This data set holds 19 crystals that contain lanthanum with their maximum zone-centre phonon frequency without LO shift and mean nearest-neighbour distance, all calculated with SevenNet-l3i5 using SevenNet.

| crystal | max. phonon at Γ, no LO shift (cm⁻¹) | mean nearest-neighbour distance (Å) |
|---|---|---|
| LaScTiAlO6 (R3) | 658.79 | 2.002 |
| LaYAl2O6 (R32) | 720.47 | 2.005 |
| NaLaIrO4 (I4mm) | 618.48 | 2.091 |
| La2ScTiO6 (R-3) | 610.52 | 2.109 |
| LaTi2BiO6 (P4/mmm) | 645.00 | 2.129 |
| La2ZrNiO6 (P4/mmm) | 717.70 | 2.137 |
| RbLaRu2O6 (P4/mmm) | 531.06 | 2.150 |
| La2ScRuO6 (P4/mmm) | 758.44 | 2.167 |
| KLaTa2O6 (P4/mmm) | 672.65 | 2.188 |
| NaLaZr2O6 (I-42m) | 786.43 | 2.205 |
| LaNbO3 (cubic perovskite) | 663.77 | 2.216 |
| LaAuO3 (cubic perovskite) | 620.99 | 2.250 |
| LaLuF6 (P2/m) | 447.66 | 2.270 |
| La2O3 (P-3m1) | 429.64 | 2.443 |
| RbLaTi2S6 (P4/mmm) | 419.20 | 2.582 |
| LaAlSe3 (cubic perovskite) | 345.14 | 2.670 |
| La6ZnSnC2 (P4/mmm) | 337.85 | 2.823 |
| CsLaTi2Te6 (P-6m2) | 232.96 | 2.955 |
| LaTe (rock salt) | 116.75 | 3.246 |

Of all entries, NaLaZr2O6 had the highest maximum zone-centre phonon frequency without LO shift, at 786.43 cm⁻¹, and LaTe the lowest, at 116.75 cm⁻¹. A higher maximum zone-centre phonon frequency without LO shift tended to go with a smaller mean nearest-neighbour distance in this table.

An example that did not follow was NaLaZr2O6 against NaLaIrO4. The maximum zone-centre phonon frequency without LO shift was 786.43 cm⁻¹ for NaLaZr2O6 and 618.48 cm⁻¹ for NaLaIrO4, yet the mean nearest-neighbour distance of NaLaZr2O6 (2.205 Å) was larger than that of NaLaIrO4 (2.091 Å). The mean maximum zone-centre phonon frequency without LO shift was 648.76 cm⁻¹ for the 13 crystals that contain oxygen and 316.59 cm⁻¹ for the rest.